# Calculated formation energy and minimum direct gap of crystals of four elements

Using PBE as implemented in Quantum ESPRESSO, the formation energy and minimum direct gap of 9 crystals of four elements were calculated. The results are shown below. The mean atomic mass is included for comparison. It follows from the formula and was not calculated.

```
crystal	structure	formation energy (eV/atom)	minimum direct gap (eV)	mean atomic mass (u)
Ca2TaBiO6	I4/m	-2.44	2.568	56.61
Ba3ZnP2O	P4/mmm	-1.27	0.642	79.33
ZrHfTi2O8	P-4m2	-3.13	2.384	41.12
Sc2AlInN4	Cmmm	-1.08	0.960	35.97
Al3In2As3N8	Pm	-0.14	0.846	40.46
Sr3Zr2HfO9	P4/mmm	-3.28	3.720	51.19
YSc2InN4	P4mm	-1.27	0.448	43.71
Rb6AlTlO6	Cm	-1.45	1.374	60.01
BaPbI2F2	R-3m	-1.93	2.369	106.05
```

Al3In2As3N8 shows the highest formation energy in the table (-0.14 eV/atom), while the lowest belongs to Sr3Zr2HfO9 (-3.28 eV/atom). Where the minimum direct gap is larger, the formation energy is mostly lower. Not every pair follows the pattern. For Al3In2As3N8 and YSc2InN4, the minimum direct gaps are 0.846 eV and 0.448 eV, so Al3In2As3N8 has the larger minimum direct gap, yet the formation energies are -0.14 eV/atom and -1.27 eV/atom, and the formation energy of Al3In2As3N8 is the higher one. The 3 crystals that contain indium have a mean formation energy of -0.83 eV/atom, and the others one of -2.25 eV/atom.